Electron affinity, ionisation energy and band gap for a set of films with (11-20) faces

This table gives calculated values of the electron affinity, ionisation energy and band gap for 12 films with (11-20) faces. All values come from PBEsol calculations run in VASP. Before these calculations, the structures had been relaxed with another method, PBE.

| crystal | crystal structure | film | electron affinity (eV) | ionisation energy (eV) | band gap (eV) |
|---|---|---|---|---|---|
| KScTeS(11-20) | R3m | 6.1 Å | 3.229 | 4.31 | 1.1 |
| SnPbSeS(11-20) | R3m | 8.5 Å | 3.557 | 4.57 | 1.0 |
| Sn4PbTe2S3(11-20) | R3m | 8.6 Å | 3.691 | 4.60 | 0.9 |
| SnC(11-20) | wurtzite | 7.2 Å, H-capped | 2.340 | 4.77 | 2.4 |
| InSb(11-20) | wurtzite | 9.4 Å | 3.868 | 4.81 | 0.9 |
| ZnSnAsP(11-20) | R3m | 8.3 Å | 4.596 | 4.93 | 0.3 |
| SiC(11-20) | P-6m2 | 6.2 Å | 4.421 | 5.17 | 0.7 |
| SiGeSn2(11-20) | P3m1 | 4.3 Å, H-capped | 3.179 | 5.32 | 2.1 |
| InN(11-20) | wurtzite | 9.0 Å | 5.042 | 5.42 | 0.4 |
| Cd5Te2Se2S(11-20) | R3m | 8.9 Å | 4.318 | 5.59 | 1.3 |
| MgZnSe2(11-20) | P3m1 | 8.3 Å | 3.772 | 6.07 | 2.3 |
| BN(11-20) | wurtzite | 11.5 Å | 2.823 | 6.75 | 3.9 |

The electron affinity ranges from 2.340 eV for SnC(11-20) to 5.042 eV for InN(11-20). As a tendency, a crystal with a larger electron affinity has a smaller band gap. Cd5Te2Se2S(11-20) and Sn4PbTe2S3(11-20) go against this tendency. The electron affinity is 4.318 eV for Cd5Te2Se2S(11-20) and 3.691 eV for Sn4PbTe2S3(11-20), so it is larger for Cd5Te2Se2S(11-20), but the band gap of Cd5Te2Se2S(11-20) is larger: 1.3 eV compared with 0.9 eV. A further exception appears when MgZnSe2(11-20) is compared with KScTeS(11-20). The electron affinity of MgZnSe2(11-20) is larger, at 3.772 eV versus 3.229 eV, while the band gap of MgZnSe2(11-20) is larger, at 2.3 eV versus 1.1 eV.